For 7 crystals that contain lithium, the table gives the effective hole mass, maximum zone-centre phonon frequency without LO shift and minimum optical phonon frequency as calculated with PBE+D3(BJ) in Quantum ESPRESSO.

| crystal | structure | hole mass (mₑ) | max. phonon at Γ, no LO shift (cm⁻¹) | min. optical phonon at Γ (cm⁻¹) |
|---|---|---|---|---|
| LiPO3 | R3m | 2.384 | 1265.2 | −68 |
| LiAsO3 | R3m | 1.972 | 910.0 | −87 |
| LiSe2ClO2 | Imm2 | 1.125 | 876.3 | −53 |
| Li2MgO2 | P-3m1 | 1.263 | 622.0 | 317 |
| LiAsNF | R3m | 1.465 | 614.4 | 52 |
| LiBiO2 | P4mm | 0.732 | 470.0 | 219 |
| LiAlSe2 | R-3m | 0.482 | 413.5 | 111 |

In general, the maximum zone-centre phonon frequency without LO shift is higher for crystals whose effective hole mass is larger. One exception is LiAsNF, whose effective hole mass (1.465 mₑ) is larger than that of LiSe2ClO2 (1.125 mₑ) while its maximum zone-centre phonon frequency without LO shift (614.4 cm⁻¹) is lower than that of LiSe2ClO2 (876.3 cm⁻¹). The effective hole mass is largest for LiPO3 (2.384 mₑ) and smallest for LiAlSe2 (0.482 mₑ).

Where a frequency is negative, it stands for an imaginary mode, and the structure is then not stable in this form.